## Mean nearest-neighbour distance and formation energy for crystals that contain nitrogen

Calculations with SevenNet-0+D3(BJ) in SevenNet supplied the mean nearest-neighbour distance and formation energy shown here for 10 crystals that contain nitrogen. Unlike the other columns, the mean atomic mass comes directly from the formula, not from calculation.

```
crystal	structure	mean atomic mass (u)	mean nearest-neighbour distance (Å)	formation energy (eV/atom)
Hf2Ti2Br3N4Cl	Pm	65	2.223	-1.746
NbNO	P2_1/c	41	2.023	-1.731
MgSiN2	Pna2_1	20	1.824	-1.352
ScAl2GaN4	P-42m	28	1.938	-1.303
TaNbN2	Pc	75	2.216	-1.109
InB6N7	Fmm2	20	1.482	-0.932
ZnSiN2	R-3m	30	1.985	-0.569
ZnSnN2	R3m	53	2.052	-0.011
In5BP2N4	P3m1	59	2.083	0.028
Sn3N4	I-43d	59	2.067	0.125
```

Across the table, mean atomic mass mostly increases along with mean nearest-neighbour distance, so a larger mean nearest-neighbour distance tends to mean a higher mean atomic mass. Consider Hf2Ti2Br3N4Cl and TaNbN2. Although the mean nearest-neighbour distance of Hf2Ti2Br3N4Cl is larger (2.223 Å against 2.216 Å), its mean atomic mass is lower: 65 u against 75 u. Values of mean nearest-neighbour distance range from 1.482 Å for InB6N7 up to 2.223 Å for Hf2Ti2Br3N4Cl.